**Computed effective hole mass and maximum atomic spin moment across crystals that contain calcium**

The table below lists the effective hole mass and maximum atomic spin moment of 7 crystals that contain calcium, all calculated with r2SCAN in VASP.

| crystal | structure | hole mass (mₑ) | max. spin moment of an atom (μB) |
|---|---|---|---|
| CaMgNi4O8 | I-4 | 1.8 | 0.85 |
| CaNi2O4 | I4_1/a | 2.1 | 0.85 |
| Ca3Mn2O8 | R-3m | 2.1 | 1.68 |
| Ca2LuRuO6 | C2/m | 2.4 | 2.09 |
| Ca3Mn2O7 | Cmc2_1 | 2.8 | 2.76 |
| Ca2LaRuO6 | C2/m | 3.2 | 2.12 |
| CaMgMn3O8 | Cm | 5.2 | 2.86 |

For maximum atomic spin moment, the 3 crystals that contain manganese average 2.43 μB, against 1.48 μB for the others. As a rule, effective hole mass and maximum atomic spin moment rise together in this table. Ca2LaRuO6 and Ca3Mn2O7 go against this tendency. Ca2LaRuO6 has the larger effective hole mass (3.2 mₑ against 2.8 mₑ), yet its maximum atomic spin moment is smaller than that of Ca3Mn2O7: 2.12 μB compared with 2.76 μB.